**Crystals of space group Pm-3m and their volume per atom and density**

Below are volume per atom and density of 9 crystals of space group Pm-3m, calculated with PBE+D4 using VASP. Only the mean atomic mass is not calculated. It is fixed by the formula.

```json
[
  {"crystal": "Ca3AsP", "volume per atom (Å³)": 29.64, "density (g/cm³)": 2.5, "mean atomic mass (u)": 45.2},
  {"crystal": "Sb", "volume per atom (Å³)": 28.88, "density (g/cm³)": 7.0, "mean atomic mass (u)": 121.8},
  {"crystal": "Sr3SnO", "volume per atom (Å³)": 27.10, "density (g/cm³)": 4.9, "mean atomic mass (u)": 79.5},
  {"crystal": "Au", "volume per atom (Å³)": 20.02, "density (g/cm³)": 16.3, "mean atomic mass (u)": 197.0},
  {"crystal": "Ge", "volume per atom (Å³)": 19.04, "density (g/cm³)": 6.3, "mean atomic mass (u)": 72.6},
  {"crystal": "Ga", "volume per atom (Å³)": 18.70, "density (g/cm³)": 6.2, "mean atomic mass (u)": 69.7},
  {"crystal": "Pd3PbC", "volume per atom (Å³)": 15.30, "density (g/cm³)": 11.7, "mean atomic mass (u)": 107.7},
  {"crystal": "LaB6", "volume per atom (Å³)": 10.00, "density (g/cm³)": 4.8, "mean atomic mass (u)": 29.1},
  {"crystal": "B", "volume per atom (Å³)": 6.56, "density (g/cm³)": 2.7, "mean atomic mass (u)": 10.8}
]
```

As a rule, the entries with a higher density are also those with a higher mean atomic mass. Ge and Sr3SnO go against this: Ge has the higher density of the two (6.3 g/cm³ against 4.9 g/cm³), yet its mean atomic mass is lower, 72.6 u against 79.5 u.

The lower density of Sr3SnO comes entirely from the space its atoms occupy. Its volume per atom is 27.10 Å³, compared with 19.04 Å³ for Ge, and this more than offsets its heavier atoms. The highest density in the table belongs to Au, at 16.3 g/cm³, and the lowest to Ca3AsP, at 2.5 g/cm³.